### Table of volume per atom and Fermi velocity for crystals that contain indium

Using CP2K with LDA, I obtained the volume per atom and Fermi velocity of 11 crystals that contain indium, listed in the table below. The mean atomic mass in the table is not a result of the calculations but follows directly from the chemical formula.

```
crystal,mean atomic mass (u),volume per atom (Å³),mean Fermi velocity (×10⁵ m/s)
InSnTe2 (P4/mmm),122.18,29.6,6.173
ZnInNiBi (P3m1),111.97,19.3,8.262
InSe (rock salt),96.90,23.9,9.183
In2SbP (P4mm),95.59,24.4,5.180
InAs (C2/m),94.87,21.4,10.767
TiIn2 (I4/mmm),92.50,20.0,3.780
InNi (CsCl type),86.76,14.5,7.429
ScInCu2 (Heusler),71.72,15.3,6.064
MgIn (P4/mmm),69.56,22.4,13.005
GaInAsN (R3m),68.37,18.4,4.168
InC (rock salt),63.42,13.3,8.176
```

In this table I see no clear relation between the Fermi velocity and the volume per atom. I obtain the highest Fermi velocity for MgIn, with 13.005 ×10⁵ m/s, and the lowest for TiIn2, with 3.780 ×10⁵ m/s. A similar Fermi velocity does not imply a similar volume per atom, as InSnTe2 and ScInCu2 show: their Fermi velocities are 6.173 ×10⁵ m/s and 6.064 ×10⁵ m/s, their volumes per atom 29.6 Å³ and 15.3 Å³.